Crystals of space group P3m1 that contain carbon: Young's modulus, elastic constant C12 and lattice parameter a

Calculations with PET-OMat-S+D3(BJ), performed in UPET 0.3.1, provide the Young's modulus, elastic constant C12 and lattice parameter a of the 7 crystals of space group P3m1 that contain carbon tabulated below.

```
crystal  Young's modulus (GPa)  C12 (GPa)  a (Å)
Si3GeC4                  411.8     104.77  3.110
HfSiC2                   105.9     101.82  3.300
ZrSiC2                   115.3      97.40  3.303
Si7SnC8                  379.4      95.70  3.130
SiSnC2                   284.4      89.46  3.325
Si3SnC4                  342.3      88.26  3.193
Si3PbC4                  298.2      82.10  3.218
```

The crystals SiSnC2 and Si3GeC4 mark the two ends of the range in lattice parameter a, with 3.325 Å and 3.110 Å, respectively. As a rule, though not without exceptions, a larger lattice parameter a is accompanied by a lower Young's modulus. Against this tendency, SiSnC2 has a larger lattice parameter a than HfSiC2 (3.325 Å and 3.300 Å) but a higher Young's modulus (284.4 GPa and 105.9 GPa). The lattice parameter a increases monotonically in the series Si3GeC4 3.110 Å, Si3SnC4 3.193 Å, Si3PbC4 3.218 Å, where only one element changes, moving down a group.